# Films with (101) faces that contain platinum: density of states near the Fermi level and work function

For 10 films with (101) faces that contain platinum, the density of states near the Fermi level and work function were calculated with PBEsol. The calculations were run in Quantum ESPRESSO, and the results are collected in the table below.

```
crystal         crystal structure                     film  DOS within 0.2 eV of the Fermi level (states/eV per atom)  work function (eV)
AuPd3Pt2(101)                   –  14 Å, Au at the surface                                                       1.67                 5.4
Al4CuPt(101)               P4/mmm                   13.4 Å                                                       0.40                 4.3
Pt2Si(101)                 I4/mmm                    9.8 Å                                                       0.28                 5.0
PdPt(101)                       –  14 Å, Pt at the surface                                                       1.91                 5.6
Ni3Pt2Mo5(101)                  –  11 Å, Pt at the surface                                                       1.05                 5.2
CoPtSi4(101)               P4/mmm                   12.8 Å                                                       0.27                 4.9
V8Pt(101)                       –   11 Å, V at the surface                                                       1.11                 3.8
Pd3Pt2Ru(101)                   –  14 Å, Ru at the surface                                                       1.70                 5.3
CoPd3Pt2(101)                   –  14 Å, Co at the surface                                                       1.50                 5.1
AlPt3(101)                 I4/mcm                    8.9 Å                                                       0.87                 5.3
```

The density of states near the Fermi level and the work function tend to increase together. V8Pt(101) and Pt2Si(101) run against this tendency. V8Pt(101) has the higher density of states near the Fermi level (1.11 states/eV per atom against 0.28 states/eV per atom), yet its work function is smaller (3.8 eV against 5.0 eV). The tendency is broken once more by CoPd3Pt2(101) in comparison with AlPt3(101). Of the two, CoPd3Pt2(101) shows the higher density of states near the Fermi level, 1.50 states/eV per atom as opposed to 0.87 states/eV per atom. Its work function of 5.1 eV is smaller than that of AlPt3(101), which is 5.3 eV. The 4 crystals that contain palladium have a mean work function of 5.3 eV. For the others, the mean is 4.8 eV.